# Crystals that contain oxygen: density, volume per atom and formation energy

The table below covers 7 crystals that contain oxygen and gives the density, volume per atom and formation energy of each. SevenNet-0 calculations in SevenNet supply every value.

```
crystal,structure,density (g/cm³),volume per atom (Å³),formation energy (eV/atom)
KZr2TiO6,Amm2,4.2,14.52,-2.806
YInSi2O7,C2,4.4,12.87,-2.771
LaGaO3,R-3c,7.0,12.16,-2.710
ZrSiGeSnO8,Pmmm,5.5,11.01,-2.164
Mg3CdO4,C2/m,4.8,10.68,-2.253
AlCuO2,P6_3/mmc,5.0,10.23,-2.107
ZnGeO3,R3c,6.2,9.98,-1.518
```

- KZr2TiO6 has the largest volume per atom in the table, at 14.52 Å³, and ZnGeO3 has the smallest, at 9.98 Å³.
- The formation energy and the volume per atom tend to move in opposite directions: a higher formation energy usually comes with a smaller volume per atom.
- ZrSiGeSnO8 and Mg3CdO4 run against this tendency: ZrSiGeSnO8 has the higher formation energy (-2.164 eV/atom against -2.253 eV/atom), yet its volume per atom is larger (11.01 Å³ against 10.68 Å³).